Computed longitudinal speed of sound, lattice parameter c and maximum zone-centre phonon frequency without LO shift of crystals of space group P-42m

What you see in the table are the longitudinal speed of sound, lattice parameter c and maximum zone-centre phonon frequency without LO shift of 9 crystals of space group P-42m, calculated with PBEsol using VASP 6.6.1. One caution: from calculations like these we cannot tell whether all of these crystals can be made, and some of them exist only on paper.

```
crystal,longitudinal speed of sound (km/s),c (Å),"max. phonon at Γ, no LO shift (cm⁻¹)"
Ag2HgI4,1.99,6.284,125.34
AlGaIn2Sb4,3.82,6.341,297.51
In4SbAs2P,4.00,6.134,284.30
In4SbAsP2,4.14,6.110,291.41
AlGaIn2As4,4.55,5.893,335.28
Si5Sn2Pb,4.93,5.869,421.19
Ga4SbAsP2,5.10,5.670,330.61
Al4SbAsP2,6.14,5.700,394.75
AlGaIn2N4,6.58,4.748,641.50
```

If you sort by longitudinal speed of sound, the lattice parameter c tends to drop as you go along. It is a tendency, not a strict rule. Not every pair fits. For AlGaIn2Sb4 the longitudinal speed of sound is 3.82 km/s and for Ag2HgI4 it is 1.99 km/s, so AlGaIn2Sb4 is ahead there. Its lattice parameter c, however, is larger: 6.341 Å for AlGaIn2Sb4, 6.284 Å for Ag2HgI4. Averaged over the 4 crystals that contain aluminium, the longitudinal speed of sound is 5.27 km/s. Over the remaining crystals it is 4.03 km/s. Of all the crystals here, AlGaIn2N4 has the highest longitudinal speed of sound, at 6.58 km/s, and Ag2HgI4 has the lowest, at 1.99 km/s.